**Maximum zone-centre phonon frequency without LO shift, mean nearest-neighbour distance and minimum direct gap for crystals of four elements**

This table gives the maximum zone-centre phonon frequency without LO shift, mean nearest-neighbour distance and minimum direct gap of 9 crystals of four elements. Every value was computed with PBEsol using VASP 6.6.1.

| crystal | structure | max. phonon at Γ, no LO shift (cm⁻¹) | mean nearest-neighbour distance (Å) | minimum direct gap (eV) |
|---|---|---|---|---|
| Na2ZrMoO6 | R3 | 883.28 | 2.0177 | 2.037 |
| Ba2NbInO6 | Fm-3m | 795.16 | 2.1871 | 3.682 |
| Sc2GaInN4 | I4/mmm | 520.94 | 2.1849 | 0.724 |
| ZrHfSi2Se8 | I-4m2 | 462.60 | 2.3528 | 0.904 |
| AlGaInAs3 | P3m1 | 358.61 | 2.4971 | 0.162 |
| Nb2Co2SiGe | P-4m2 | 358.22 | 2.4224 | 1.213 |
| GaIn2SbP2 | Imm2 | 344.54 | 2.4682 | 0.287 |
| Zn5TeSeS3 | Imm2 | 310.52 | 2.3866 | 1.120 |
| CsMgAgSe2 | P-4m2 | 255.01 | 2.8824 | 0.571 |

Values of mean nearest-neighbour distance range from 2.0177 Å for Na2ZrMoO6 up to 2.8824 Å for CsMgAgSe2. Across the table, mean nearest-neighbour distance mostly falls as maximum zone-centre phonon frequency without LO shift increases, so a higher maximum zone-centre phonon frequency without LO shift tends to mean a smaller mean nearest-neighbour distance. Consider AlGaInAs3 and Zn5TeSeS3. Although the maximum zone-centre phonon frequency without LO shift of AlGaInAs3 is higher (358.61 cm⁻¹ against 310.52 cm⁻¹), its mean nearest-neighbour distance is larger: 2.4971 Å against 2.3866 Å.